## Computed minimum optical phonon frequency, basal-plane phonon-limited resistivity at 300 K and electron–phonon coupling constant of crystals of space group P-3m1

For 6 crystals of space group P-3m1, we calculated the minimum optical phonon frequency, basal-plane phonon-limited resistivity at 300 K and electron–phonon coupling constant with r2SCAN, using the unnamed code. The results are collected in the table.

| crystal | min. optical phonon at Γ (cm⁻¹) | basal-plane phonon-limited resistivity at 300 K (μΩ cm) | electron–phonon coupling λ |
|---|---|---|---|
| Al3Ni2 | 208.3 | 4.5 | 0.1 |
| TaW2 | 152.9 | 4.3 | 0.2 |
| TaVC2 | 128.2 | 43.0 | 0.6 |
| In3Ni2 | 112.2 | 6.4 | 0.2 |
| TiNbC2 | 92.4 | 47.7 | 1.0 |
| AlAg | 55.0 | 7.8 | 0.3 |

Of all crystals in the table, Al3Ni2 has the highest minimum optical phonon frequency (208.3 cm⁻¹), and AlAg has the lowest minimum optical phonon frequency (55.0 cm⁻¹). If you compare the electron–phonon coupling constant and the minimum optical phonon frequency column, you will see that a larger electron–phonon coupling constant mostly goes with a lower minimum optical phonon frequency. TaVC2 and In3Ni2 go against this tendency. The electron–phonon coupling constant is 0.6 for TaVC2 and 0.2 for In3Ni2, so it is larger for TaVC2, but the minimum optical phonon frequency of TaVC2 is higher: 128.2 cm⁻¹ compared with 112.2 cm⁻¹.